Crystals that contain copper, calculated Fermi velocity, mean nearest-neighbour distance and density of states near the Fermi level

We calculated Fermi velocity, mean nearest-neighbour distance and density of states near the Fermi level for 11 crystals that contain copper with LDA, using SIESTA. The table gives the results.

| crystal | structure | mean Fermi velocity (×10⁵ m/s) | mean nearest-neighbour distance (Å) | DOS within 0.2 eV of the Fermi level (states/eV per atom) |
|---|---|---|---|---|
| CuCl2 | fluorite | 2.130 | 2.591 | 1.32 |
| Mn2AlCu | Pmmm | 2.597 | 2.504 | 0.94 |
| CuMo | WC type | 5.858 | 2.626 | 0.70 |
| Ti2CuAg | P4mm | 3.948 | 2.628 | 0.56 |
| NiCuSn | P3m1 | 5.846 | 2.466 | 0.54 |
| AlNiCu | P3m1 | 5.127 | 2.429 | 0.52 |
| NiCu2Ag | I-4m2 | 5.937 | 2.566 | 0.46 |
| InCuO2 | R3m | 1.901 | 2.040 | 0.35 |
| CuSe | P4_2/mmc | 7.655 | 2.382 | 0.33 |
| AlCuAg2 | I-4m2 | 10.283 | 2.679 | 0.29 |
| Al2Cu | CdI2 type | 9.530 | 2.525 | 0.26 |

A higher Fermi velocity generally goes with a lower density of states near the Fermi level in this set. Against this tendency, CuMo has a higher Fermi velocity than InCuO2 (5.858 ×10⁵ m/s against 1.901 ×10⁵ m/s) and still a higher density of states near the Fermi level (0.70 states/eV per atom against 0.35 states/eV per atom). Of the crystals listed, CuCl2 has the highest density of states near the Fermi level (1.32 states/eV per atom) and Al2Cu the lowest density of states near the Fermi level (0.26 states/eV per atom).